**Surface energy and mean nearest-neighbour distance for a set of films that contain zinc**

This table holds 13 films that contain zinc. Each row gives the surface energy and mean nearest-neighbour distance, calculated with SevenNet-0 in SevenNet 0.13.0.

```
crystal          crystal structure    film  surface energy (J/m²)  mean nearest-neighbour distance (Å)
Mg3Zn2O5(100)                 C2/m  17.3 Å                    2.2                                 2.06
ZnAl3FeNi3(110)               P4mm   4.1 Å                    1.6                                 2.41
ZnNi(110)                   P4/mmm   9.4 Å                    1.4                                 2.49
SrZnO2(010)                   Pnma   5.0 Å                    1.2                                 2.03
MgZnO2(11-20)                  R3m   6.5 Å                    1.1                                 1.93
Na2ZnSnO4(010)                C2/m   6.3 Å                    1.1                                 2.09
ZnBeO2(110)                  I-42d   7.6 Å                    1.0                                 1.69
ZnInNiSb(11-20)               P3m1   6.4 Å                    0.6                                 2.53
Li3ZnSn(11-20)                 R3m   4.6 Å                    0.6                                 2.73
MgZnTe2(11-20)                 R3m   6.6 Å                    0.3                                 2.68
MgZn2Te3(11-20)               P3m1   4.4 Å                    0.2                                 2.64
HgZnTe2(110)                 I-42d  11.1 Å                    0.1                                 2.69
ZnCdTe2(11-20)                P3m1   4.4 Å                    0.1                                 2.65
```

The 4 crystals that contain tellurium have a mean surface energy of 0.2 J/m². The others have a mean of 1.2 J/m². Crystals with a higher surface energy mostly have a smaller mean nearest-neighbour distance. An exception is ZnAl3FeNi3(110) against ZnBeO2(110): ZnAl3FeNi3(110) has the higher surface energy of the two (1.6 J/m² against 1.0 J/m²), yet its mean nearest-neighbour distance of 2.41 Å is larger than that of ZnBeO2(110) (1.69 Å). Li3ZnSn(11-20) and ZnCdTe2(11-20) also break the trend. Li3ZnSn(11-20) has the higher surface energy, 0.6 J/m² against 0.1 J/m². Yet its mean nearest-neighbour distance is larger than that of ZnCdTe2(11-20), 2.73 Å against 2.65 Å.